## Worked example: mean nearest-neighbour distance, ionisation energy and surface energy of films that contain cadmium

Below are 11 films that contain cadmium. For each one the mean nearest-neighbour distance, ionisation energy and surface energy were calculated with PBEsol, using GPAW 26.7.0.

```
crystal	crystal structure	film	mean nearest-neighbour distance (Å)	ionisation energy (eV)	surface energy (J/m²)
ZnCd2SeS2(010)	Imm2	18.2 Å	2.3972	5.7	0.445
MgCdTe2(11-20)	R3m	4.6 Å	2.7242	5.7	0.281
CdZnS2(11-20)	R3m	3.9 Å	2.2953	6.1	0.358
CdGeP2(110)	I-42d	4.0 Å	2.3127	5.7	0.608
HgCdTe2(11-20)	P3m1	6.9 Å	2.7597	5.3	0.210
BaCdPF(100)	P4/nmm	4.3 Å	2.5294	3.8	0.668
CdGeN2(11-20)	P3m1	9.8 Å	1.9177	5.0	0.673
Cd2HgTeS2(11-20)	P3m1	8.6 Å	2.5314	5.4	0.239
CdHgTeS(11-20)	P3m1	8.7 Å	2.5631	5.4	0.158
ZnCd2Te3(100)	I-4m2	6.7 Å	2.6862	5.2	0.314
ZnCdSeS(11-20)	P3m1	6.0 Å	2.3709	5.9	0.316
```

Of all the crystals, CdGeN2(11-20) has the highest surface energy. It is 0.673 J/m². At the other end stands CdHgTeS(11-20), with 0.158 J/m². The surface energy and the mean nearest-neighbour distance mostly move in opposite ways. A crystal with a higher surface energy usually has a smaller mean nearest-neighbour distance. Compare BaCdPF(100) and CdZnS2(11-20). The surface energy is higher for BaCdPF(100), 0.668 J/m² against 0.358 J/m². Still, the mean nearest-neighbour distance of BaCdPF(100) is larger, 2.5294 Å against 2.2953 Å. Split the table in two. The 5 crystals that contain tellurium have a mean surface energy of 0.240 J/m². The rest have 0.511 J/m².